### Comparison of crystals of space group Amm2 by bulk modulus, maximum zone-centre phonon frequency without LO shift, Poisson's ratio and formation energy

For 15 crystals of space group Amm2, the bulk modulus, maximum zone-centre phonon frequency without LO shift, Poisson's ratio and formation energy given below were calculated with MACE-MPA-0 in MACE.

| crystal | bulk modulus (GPa) | max. phonon at Γ, no LO shift (cm⁻¹) | Poisson's ratio | formation energy (eV/atom) |
|---|---|---|---|---|
| Co5IrW2 | 291.24 | 264 | 0.2822 | -0.1236 |
| PdWMoSi3 | 213.81 | 306 | 0.3419 | -0.1894 |
| FeNiB | 224.66 | 515 | 0.2881 | -0.2596 |
| ZrTa2NbSi8 | 172.36 | 413 | 0.2600 | -0.4434 |
| Ni2PdPt3Si3 | 158.97 | 412 | 0.4003 | -0.5611 |
| Ni3Pd2PtSi3 | 181.44 | 361 | 0.3494 | -0.6269 |
| VMnB2 | 231.69 | 704 | 0.2011 | -0.6555 |
| Al7Co4CuRh2 | 183.20 | 352 | 0.2899 | -0.6780 |
| Al3CoRhRu | 194.40 | 348 | 0.2442 | -0.7987 |
| SrRu2PbO6 | 123.38 | 511 | 0.3194 | -1.4858 |
| Zn7CdO8 | 119.85 | 521 | 0.3616 | -1.5036 |
| MgZn2CdO4 | 96.37 | 549 | 0.3729 | -1.7186 |
| Mg2ZnCdO4 | 93.87 | 565 | 0.3665 | -2.0172 |
| Sr2ZrSnO6 | 134.22 | 735 | 0.3269 | -2.8461 |
| KTi2AlO6 | 76.16 | 857 | 0.3036 | -2.9053 |

Ordered by maximum zone-centre phonon frequency without LO shift, the crystals fall roughly into the reverse order of formation energy. The trend does not hold for FeNiB relative to Al3CoRhRu. The maximum zone-centre phonon frequency without LO shift is higher for FeNiB (515 cm⁻¹) than for Al3CoRhRu (348 cm⁻¹), while the formation energy is higher for FeNiB (-0.2596 eV/atom) than for Al3CoRhRu (-0.7987 eV/atom). Comparing ZrTa2NbSi8 with Al7Co4CuRh2 gives a further deviation, since ZrTa2NbSi8 combines the higher maximum zone-centre phonon frequency without LO shift (413 cm⁻¹, against 352 cm⁻¹ for Al7Co4CuRh2) with the higher formation energy (-0.4434 eV/atom, against -0.6780 eV/atom). With a maximum zone-centre phonon frequency without LO shift of 515 cm⁻¹, FeNiB nearly matches Zn7CdO8 at 521 cm⁻¹, yet the formation energy differs markedly, -0.2596 eV/atom against -1.5036 eV/atom.